**Computed Young's modulus and minimum optical phonon frequency across crystals that contain antimony**

The table below lists the calculated Young's modulus and minimum optical phonon frequency of 14 crystals that contain antimony. All values were obtained with PET-MAD-S 1.6 in UPET.

| crystal | structure | Young's modulus (GPa) | min. optical phonon at Γ (cm⁻¹) |
|---|---|---|---|
| Ag3SbTe4 | C2/m | 33.02 | 26.25 |
| Li3SbTe4 | Cmmm | 50.03 | 39.44 |
| AlSbP2F2 | P2/m | 56.52 | -104.78 |
| AlIn4Sb3N2 | R3m | 56.59 | 27.98 |
| Ga5In3Sb8 | P3m1 | 65.07 | 20.50 |
| Al2GaInSb4 | Pm | 65.38 | 34.57 |
| AlGa4InSb6 | P3m1 | 69.19 | 26.03 |
| CaZn2SbP | Pmmm | 69.73 | -33.60 |
| In2BSb2As | Pm | 70.24 | 37.14 |
| Al2GaBSb4 | P3m1 | 84.84 | 43.22 |
| AlGaSbAs | R3m | 85.33 | 60.27 |
| Al3SbAs2 | Imm2 | 87.91 | 78.21 |
| Al4SbAs3 | Amm2 | 89.97 | 57.61 |
| InBSbP | P3m1 | 106.45 | 67.57 |

The highest Young's modulus in the table belongs to InBSbP, at 106.45 GPa, and the lowest to Ag3SbTe4, at 33.02 GPa. The Young's modulus and the minimum optical phonon frequency tend to rise together: a higher Young's modulus usually comes with a higher minimum optical phonon frequency. Not every pair follows the rule. For CaZn2SbP the Young's modulus is 69.73 GPa and for Li3SbTe4 it is 50.03 GPa, yet the minimum optical phonon frequency of CaZn2SbP (-33.60 cm⁻¹) is lower than that of Li3SbTe4 (39.44 cm⁻¹). If the table is split into the 3 crystals that contain boron and the remainder, the mean Young's modulus is 87.18 GPa in the first group and 66.25 GPa in the second.

A few frequencies in this table may be negative. These are imaginary frequencies, and their presence means the structure would not remain stable in the form shown.